**Results for crystals that contain lead: mean nearest-neighbour distance and band gap**

This table holds calculated mean nearest-neighbour distance and band gap for 14 crystals that contain lead. The calculations were done in Quantum ESPRESSO 7.5 at the rVV10 level. Unlike the other columns, the mean atomic mass is taken from the formula, not from the calculations.

| crystal | mean nearest-neighbour distance (Å) | mean atomic mass (u) | band gap (eV) |
|---|---|---|---|
| SnPb3Te2Se2 (Pm) | 3.07 | 144.2 | 0.30 |
| PbAs2Te2O2 (R-3m) | 2.61 | 92.0 | 0.47 |
| PbP (C2/m) | 2.54 | 119.1 | 0.00 |
| Ge2Pb2Te3Se3 (Cm) | 2.83 | 117.9 | 0.00 |
| Sc2TiPbO6 (R32) | 1.99 | 44.1 | 1.41 |
| LaPbPI2 (P-6m2) | 3.14 | 126.2 | 0.00 |
| Pb2SO (Pmc2_1) | 2.50 | 115.6 | 0.79 |
| PbSe (CsCl type) | 3.30 | 143.1 | 0.00 |
| PbSe (rock salt) | 3.12 | 143.1 | 0.37 |
| PbSe (P6_3/mmc) | 3.00 | 143.1 | 1.09 |
| SiPbBi2 (R3m) | 2.89 | 163.3 | 0.00 |
| PbSe (I4/mmm) | 3.11 | 143.1 | 0.37 |
| Pb4S3O (Pm) | 2.67 | 117.6 | 0.19 |
| GePbSe2 (Pmn2_1) | 2.85 | 109.4 | 0.37 |

- No crystal in the table exceeds the mean nearest-neighbour distance of PbSe (CsCl type), which is 3.30 Å, and none falls below that of Sc2TiPbO6, which is 1.99 Å.
- As a rule, the mean nearest-neighbour distance is larger where the mean atomic mass is higher, though the rule is not strict.
- Compare SiPbBi2 with LaPbPI2. The mean atomic mass of SiPbBi2 is higher (163.3 u against 126.2 u), while its mean nearest-neighbour distance is smaller (2.89 Å against 3.14 Å), contrary to the tendency.

These calculations say nothing about whether all of the crystals can be made, and several of them exist only on paper.